## Maximum atomic spin moment, change in volume per atom and gap between filled and empty levels of point defects in crystals that contain sulfur: calculated values

For each of 7 point defects in crystals that contain sulfur, the maximum atomic spin moment, change in volume per atom and gap between filled and empty levels were calculated with r2SCAN using VASP and are given in the table below.

| crystal | crystal structure | defect | max. spin moment of an atom (μB) | change in volume (%) | gap between filled and empty levels (eV) |
|---|---|---|---|---|---|
| SiS2 | I-42d | Cu-doped, cell of 24 atoms | 0.161 | −0.234 | 0.0 |
| Zn3Al2S6 | R3 | 4.17% P | 0.182 | 0.168 | 0.0 |
| MgS | rock salt | 3.7% As | 0.284 | 0.910 | 0.0 |
| Hg3S2Cl2 | I2_13 | As-doped, cell of 28 atoms | 0.305 | 1.616 | 0.7 |
| Y4MgZnS8 | F-43m | 6.25% P | 0.330 | 0.508 | 0.4 |
| Mg2CdSe2S | Cmc2_1 | 25% As | 0.330 | 0.426 | 0.6 |
| MnS | R-3m | Ga-doped, cell of 28 atoms | 4.344 | 0.176 | 0.5 |

Sorting by maximum atomic spin moment shows a tendency: a larger maximum atomic spin moment is usually paired with a larger gap between filled and empty levels. The tendency does not hold for Ga-doped MnS and As-doped Hg3S2Cl2. Although Ga-doped MnS has the larger maximum atomic spin moment, 4.344 μB against 0.305 μB, its gap between filled and empty levels of 0.5 eV is smaller than the 0.7 eV of As-doped Hg3S2Cl2.